## Results for point defects in crystals that contain antimony (change in volume per atom and maximum gap near the Fermi level)

What follows are calculated change in volume per atom and maximum gap near the Fermi level for 8 point defects in crystals that contain antimony. I did the calculations in Quantum ESPRESSO at the PBE+D3(BJ) level.

```
crystal	crystal structure	defect	change in volume (%)	max. gap near the Fermi level (eV)
Sb2SeSI2	P2_1/m	25% Pb	2.3	1.139
SbSI	Pnma	Bi-doped, cell of 24 atoms	0.5	1.551
Sb2S3	Pnma	Bi-doped, cell of 40 atoms	0.3	1.169
Sr4Sb2O	I4/mmm	25% Bi	0.0	0.331
PbBi2Sb2Te7	P3m1	Mg-doped, cell of 36 atoms	-1.0	0.394
BiSb3Te3Se3	R3m	As-doped, cell of 30 atoms	-1.1	0.276
Bi2Sb2Se3S3	Pm	16.7% P	-1.1	0.787
BiSb3Te5S	R3m	As-doped, cell of 40 atoms	-1.4	0.259
```

I get the largest maximum gap near the Fermi level for Bi-doped SbSI (1.551 eV) and the smallest maximum gap near the Fermi level for As-doped BiSb3Te5S (0.259 eV). Where the maximum gap near the Fermi level is larger, the change in volume per atom is mostly larger as well. I'd point out Bi2Sb2Se3S3 with 16.7% P and Sr4Sb2O with 25% Bi as a counterexample. Bi2Sb2Se3S3 with 16.7% P has a maximum gap near the Fermi level of 0.787 eV and Sr4Sb2O with 25% Bi one of 0.331 eV, while their changes in volume per atom are −1.1 % and 0.0 %, so the change in volume per atom of Bi2Sb2Se3S3 with 16.7% P is smaller. I averaged the maximum gap near the Fermi level separately: 0.310 eV for the 3 crystals that contain tellurium, and 0.995 eV for the rest.